**Crystals of four elements and their calculated volume per atom and minimum direct gap**

For 14 crystals of four elements, the volume per atom and minimum direct gap given below were obtained from PBEsol calculations performed in VASP 6.6.1. Unlike the other quantities, the mean atomic mass is obtained from the formula rather than from the calculations.

| crystal | structure | volume per atom (Å³) | minimum direct gap (eV) | mean atomic mass (u) |
|---|---|---|---|---|
| Cd6Te3Se2S | Pm | 30.4 | 0.37 | 103.94 |
| RbSn2P3O12 | R-3 | 13.5 | 3.65 | 33.77 |
| MgCd4SeS4 | R3m | 25.1 | 0.83 | 68.12 |
| MgGaInO4 | Imma | 11.6 | 2.19 | 38.98 |
| Zn4HgSeS4 | R3m | 21.0 | 0.87 | 66.93 |
| LaY2GaO6 | P3m1 | 13.1 | 2.15 | 48.24 |
| ZnCdSnTe3 | P3m1 | 34.9 | 1.06 | 113.22 |
| AlGa2In3N6 | P31m | 13.2 | 0.55 | 49.58 |
| Mg5ZnSeS5 | P2 | 22.5 | 2.87 | 35.51 |
| Zn6TeSe3S2 | Cm | 22.1 | 1.06 | 68.41 |
| KLaZr2O6 | I-42m | 13.7 | 3.72 | 45.64 |
| RbLiTa2O6 | Pmm2 | 12.8 | 2.25 | 55.03 |
| Ca2TaInO6 | I4/m | 12.7 | 3.93 | 47.19 |
| SrLuCuS3 | Cmcm | 20.3 | 1.41 | 70.39 |

With 3.93 eV, Ca2TaInO6 shows the largest minimum direct gap of the crystals listed, whereas Cd6Te3Se2S shows the smallest minimum direct gap, 0.37 eV. Across the table, mean atomic mass and minimum direct gap tend to run in opposite directions: crystals with a higher mean atomic mass mostly have a smaller minimum direct gap. SrLuCuS3 and AlGa2In3N6 run counter to this trend. The mean atomic mass is 70.39 u for SrLuCuS3 and 49.58 u for AlGa2In3N6, whereas the minimum direct gap is 1.41 eV and 0.55 eV, so that the minimum direct gap of SrLuCuS3 is larger despite its higher mean atomic mass. Separating the 6 crystals that contain oxygen from the others gives mean minimum direct gap values of 2.98 eV and 1.13 eV, respectively. Not all of these crystals are necessarily accessible. Calculations of this kind do not decide the question, and some crystals exist only on paper.